For 13 crystals of three elements, the table gives mean nearest-neighbour distance and maximum zone-centre phonon frequency without LO shift. Everything in it was computed with PBE+D4 in VASP 6.6.1.

\begin{tabular}{lrrr}
\hline
crystal & structure & mean nearest-neighbour distance (Å) & max. phonon at Γ, no LO shift (cm⁻¹) \\
\hline
KAgI2 & P-3m1 & 3.168 & 137 \\
Hg2TeSe & P-4m2 & 2.731 & 149 \\
Ag3Br2Cl & P-3m1 & 2.817 & 167 \\
CsLi2Sb & Heusler & 3.295 & 191 \\
Cd2TeS & P3m1 & 2.613 & 256 \\
In2SeS & P-6m2 & 2.597 & 273 \\
NaLi2Sb & Heusler & 2.931 & 299 \\
Li2AgSb & Heusler & 2.803 & 324 \\
Li2CuSb & Heusler & 2.709 & 361 \\
ZnCdO2 & P3m1 & 2.033 & 528 \\
Li2MgO2 & P-3m1 & 1.964 & 609 \\
B2SbAs & P-4m2 & 2.136 & 682 \\
NaHF2 & R-3m & 1.442 & 1583 \\
\hline
\end{tabular}

At the top end for maximum zone-centre phonon frequency without LO shift is NaHF2 with 1583 cm⁻¹. At the bottom is KAgI2 with 137 cm⁻¹. Going up in maximum zone-centre phonon frequency without LO shift, the mean nearest-neighbour distance mostly goes down: a higher maximum zone-centre phonon frequency without LO shift tends to come with a smaller mean nearest-neighbour distance. NaLi2Sb and Hg2TeSe go against it. The maximum zone-centre phonon frequency without LO shift of NaLi2Sb is higher than that of Hg2TeSe (299 cm⁻¹ and 149 cm⁻¹), but the mean nearest-neighbour distance of NaLi2Sb is larger: 2.931 Å compared with 2.731 Å.